Computed density, density of states near the Fermi level and volume per atom for crystals that contain rhenium

Using optB88-vdW as implemented in CP2K 2026.2, we computed the density, density of states near the Fermi level and volume per atom of 10 crystals that contain rhenium. The table below summarizes these values. The mean atomic mass listed here is fixed by the formula and is therefore not an outcome of the calculations.

\begin{tabular}{lrrrr}
\hline
crystal & density (g/cm³) & DOS within 0.2 eV of the Fermi level (states/eV per atom) & volume per atom (Å³) & mean atomic mass (u) \\
\hline
Re2TeSe3 (P3m1) & 8.97 & 1.1 & 22.733 & 123 \\
ReWTe2Se2 (P3m1) & 8.94 & 0.7 & 24.258 & 131 \\
Re2Te3S (P3m1) & 8.91 & 1.1 & 24.467 & 131 \\
ReTeS (P6\_3mc) & 8.85 & 0.9 & 21.642 & 115 \\
ReWTe3S (P3m1) & 8.71 & 0.4 & 24.926 & 131 \\
ReMoTe4 (Cm) & 8.04 & 0.4 & 27.274 & 132 \\
ReMoSe4 (Cm) & 7.76 & 0.5 & 21.317 & 100 \\
ReW2S6 (Cm) & 7.59 & 0.5 & 18.145 & 83 \\
ReSnSe4 (P-6m2) & 7.14 & 0.6 & 24.064 & 103 \\
ReMoS4 (Cm) & 6.23 & 0.5 & 18.243 & 68 \\
\hline
\end{tabular}

Among these crystals, ReMoTe4 has the largest volume per atom at 27.274 Å³, while ReW2S6 has the smallest at 18.145 Å³. Crystals with a higher mean atomic mass tend to have a larger volume per atom as well. An exception is Re2TeSe3: its mean atomic mass is higher than that of ReSnSe4 (123 u against 103 u), yet its volume per atom is smaller (22.733 Å³ against 24.064 Å³).